### Computed transverse speed of sound and lattice parameter a for crystals of space group Pm-3m that contain phosphorus

Listed below are 8 crystals of space group Pm-3m that contain phosphorus together with their transverse speed of sound and lattice parameter a. These values were obtained from PET-MAD-S 1.6 calculations in UPET 0.3.1. The mean atomic mass listed in the table is obtained from the formula and not from the calculations.

| crystal | transverse speed of sound (km/s) | mean atomic mass (u) | a (Å) |
|---|---|---|---|
| Lu4Sb3P | 2.5 | 137 | 5.91 |
| Ca3PCl3 | 3.6 | 37 | 5.69 |
| La4SbP3 | 2.8 | 96 | 6.17 |
| Y3GaP4 | 3.2 | 58 | 5.62 |
| Y3AlP4 | 3.5 | 52 | 5.60 |
| Y3InP4 | 3.1 | 63 | 5.67 |
| Y3TlP4 | 2.8 | 74 | 5.71 |
| Lu4As3P | 2.8 | 119 | 5.63 |

The mean atomic mass tends to decrease as the transverse speed of sound increases. Crystals whose transverse speed of sound is higher mostly show a lower mean atomic mass. The highest transverse speed of sound in the table belongs to Ca3PCl3 (3.6 km/s). The lowest belongs to Lu4Sb3P (2.5 km/s).